The Fermi velocity, mean nearest-neighbour distance and density of crystals of three elements

Here we have 14 crystals of three elements. For each one the table gives the Fermi velocity, mean nearest-neighbour distance and density. These are calculated values, from BEEF-vdW runs in VASP.

```
crystal  structure  mean Fermi velocity (×10⁵ m/s)  mean nearest-neighbour distance (Å)  density (g/cm³)
AgPtMo2       Pmm2                             3.8                                2.747           12.803
NiPtMo2       Pmm2                             3.2                                2.702           12.723
TaCo2Ru     P4/mmm                             3.1                                2.643           12.682
TaInRu2    Heusler                             2.6                                2.767           12.675
CuPtMo2       Pmm2                             3.8                                2.692           12.564
TiTaRu2    Heusler                             3.1                                2.715           11.615
CoPtO2        R-3m                             4.8                                1.952           11.038
Fe2CoSn      F-43m                             3.1                                2.601            8.866
V2CrFe     Heusler                             2.6                                2.499            7.247
La2SiGe       Amm2                             2.9                                2.894            5.924
La2InSi       Amm2                             2.1                                3.011            5.897
La2ZnSi       Amm2                             2.1                                2.890            5.751
InBSb2        P3m1                             4.2                                2.473            5.664
ScInTe2       R-3m                             2.0                                3.099            5.325
```

A rough rule holds in this set. A higher Fermi velocity tends to come with a smaller mean nearest-neighbour distance. Treat it as a tendency only. Here is a case that breaks the rule. AgPtMo2 has a Fermi velocity of 3.8 ×10⁵ m/s, V2CrFe one of 2.6 ×10⁵ m/s. So the Fermi velocity is higher for AgPtMo2. Its mean nearest-neighbour distance is 2.747 Å, though, and that is larger than 2.499 Å for V2CrFe. In this set, CoPtO2 has the highest Fermi velocity: 4.8 ×10⁵ m/s. ScInTe2 lies at the other end, with 2.0 ×10⁵ m/s. The mean Fermi velocity is 3.9 ×10⁵ m/s for the 4 crystals that contain platinum. It is 2.8 ×10⁵ m/s for the others in the table.